We calculated the density and volume per atom of 19 crystals that contain molybdenum with PBE, using VASP, and the results are given below. The mean atomic mass followed directly from the chemical formula.

| crystal | structure | mean atomic mass (u) | density (g/cm³) | volume per atom (Å³) |
|---|---|---|---|---|
| AlCuMo2O8 | P2 | 34.2 | 5.4 | 10.589 |
| Sr2MgMoO6 | Fm-3m | 39.1 | 5.1 | 12.665 |
| MoTe2O9 | P4/mmm | 41.3 | 4.9 | 14.055 |
| TiMoN2 | Pmma | 43.0 | 7.2 | 9.911 |
| Zr2MoN3 | P-3m1 | 53.4 | 7.8 | 11.442 |
| Nb2MoN3 | P-62m | 54.0 | 8.5 | 10.516 |
| MoN | P6_3mc | 55.0 | 9.0 | 10.139 |
| RuMoN2 | R-3m | 56.3 | 9.4 | 9.956 |
| Mo2C | Pbcn | 68.0 | 9.0 | 12.532 |
| NbWMoC3 | P-6m2 | 68.1 | 10.4 | 10.829 |
| Co3Mo | Cu3Au type | 68.2 | 9.8 | 11.536 |
| Mo2SiGe3 | Pm | 73.0 | 7.8 | 15.635 |
| Mo2AsP | Pmn2_1 | 74.4 | 8.0 | 15.533 |
| Hf4Mo3C3N4 | I4mm | 78.1 | 11.4 | 11.386 |
| NiMo6Se8 | R-3 | 84.4 | 7.0 | 20.082 |
| HfMo2Si2 | I4/mmm | 85.3 | 8.6 | 16.429 |
| NbWMo6 | Pmmm | 106.6 | 11.0 | 16.088 |
| MoSb | WC type | 108.9 | 9.1 | 19.968 |
| TaNb4W2Mo3 | Amm2 | 120.8 | 11.9 | 16.928 |

NiMo6Se8 had the largest volume per atom, 20.082 Å³, and TiMoN2 the smallest, 9.911 Å³. Crystals with a larger volume per atom mostly had a higher mean atomic mass as well. This did not hold for Sr2MgMoO6 and RuMoN2. Sr2MgMoO6 had a larger volume per atom (12.665 Å³, against 9.956 Å³ for RuMoN2), and yet its mean atomic mass was lower: 39.1 u against 56.3 u.

PBE usually gives volumes slightly larger than measured, and so densities slightly too low.